## A table of volume per atom and density for crystals of space group Fm-3m

Below are 12 crystals of space group Fm-3m with their volume per atom and density, calculated with MACE-MPA-0 using MACE. Mean atomic masses were taken from the formulas rather than calculated.

| crystal | volume per atom (Å³) | density (g/cm³) | mean atomic mass (u) |
|---|---|---|---|
| Ca2ScTaO6 | 13.20 | 5.059 | 40 |
| Sr2AlSbO6 | 12.16 | 5.733 | 42 |
| Cs2NaAlF6 | 16.68 | 4.279 | 43 |
| Ca2GaOsO6 | 11.95 | 6.062 | 44 |
| AlCo3 | 11.52 | 7.345 | 51 |
| MnFe3 | 11.27 | 8.194 | 56 |
| ScPb2PS6 | 21.53 | 5.265 | 68 |
| MnCo6Pt | 11.85 | 10.569 | 75 |
| K2TeBr6 | 37.03 | 3.414 | 76 |
| AlAg3 | 17.11 | 8.504 | 88 |
| Ba2AlOsSe6 | 25.95 | 6.180 | 97 |
| CsRb3 | 91.30 | 1.770 | 97 |

As a rule, a larger volume per atom comes with a lower density here, with some exceptions. AlAg3 and Ca2GaOsO6 go against this. AlAg3 has the larger volume per atom (17.11 Å³ against 11.95 Å³), yet its density is higher (8.504 g/cm³ against 6.062 g/cm³). AlAg3 is the denser of the two although it has the larger volume per atom. The reason is that its atoms are heavier on average, 88 u against 44 u for Ca2GaOsO6. Of all entries, MnCo6Pt has the highest density (10.569 g/cm³) and CsRb3 the lowest density (1.770 g/cm³). The volume per atom of Ca2GaOsO6 (11.95 Å³) is close to that of MnCo6Pt (11.85 Å³). Their density, however, differs clearly, at 6.062 g/cm³ against 10.569 g/cm³.